This table contains the density of states near the Fermi level and work function of 8 films that contain silicon. All values were obtained from calculations with vdW-DF-cx in SIESTA. The calculations were performed on crystal structures that had first been relaxed with PBEsol.

```json
[
  {"crystal": "TiTaSi2(010)", "crystal structure": "P-6m2", "film": "7.3 Å", "DOS within 0.2 eV of the Fermi level (states/eV per atom)": 0.78, "work function (eV)": 3.314},
  {"crystal": "Hf4Nb2Si3(100)", "crystal structure": "–", "film": "10 Å, Nb at the surface", "DOS within 0.2 eV of the Fermi level (states/eV per atom)": 0.94, "work function (eV)": 3.374},
  {"crystal": "VGa2ReSi2(100)", "crystal structure": "–", "film": "8 Å, Ga at the surface", "DOS within 0.2 eV of the Fermi level (states/eV per atom)": 0.75, "work function (eV)": 3.505},
  {"crystal": "ZrCo2Si2(100)", "crystal structure": "I4/mmm", "film": "5.6 Å", "DOS within 0.2 eV of the Fermi level (states/eV per atom)": 1.00, "work function (eV)": 4.305},
  {"crystal": "TiPdSi2(010)", "crystal structure": "P2_1/m", "film": "3.5 Å", "DOS within 0.2 eV of the Fermi level (states/eV per atom)": 0.75, "work function (eV)": 4.402},
  {"crystal": "Si2Ge2SnC(010)", "crystal structure": "Imm2", "film": "3.8 Å", "DOS within 0.2 eV of the Fermi level (states/eV per atom)": 0.40, "work function (eV)": 4.510},
  {"crystal": "PtSi(001)", "crystal structure": "Pnma", "film": "11.9 Å", "DOS within 0.2 eV of the Fermi level (states/eV per atom)": 0.28, "work function (eV)": 4.729},
  {"crystal": "CoRuSi2(110)", "crystal structure": "P4/mmm", "film": "6.1 Å", "DOS within 0.2 eV of the Fermi level (states/eV per atom)": 0.40, "work function (eV)": 4.883}
]
```

Of the crystals in the table, ZrCo2Si2(100) has the highest density of states near the Fermi level (1.00 states/eV per atom) and PtSi(001) the lowest (0.28 states/eV per atom). On the whole, the density of states near the Fermi level is lower where the work function is larger. ZrCo2Si2(100) departs from this tendency: its work function is larger than that of TiTaSi2(010) (4.305 eV against 3.314 eV), yet its density of states near the Fermi level is higher (1.00 states/eV per atom against 0.78 states/eV per atom).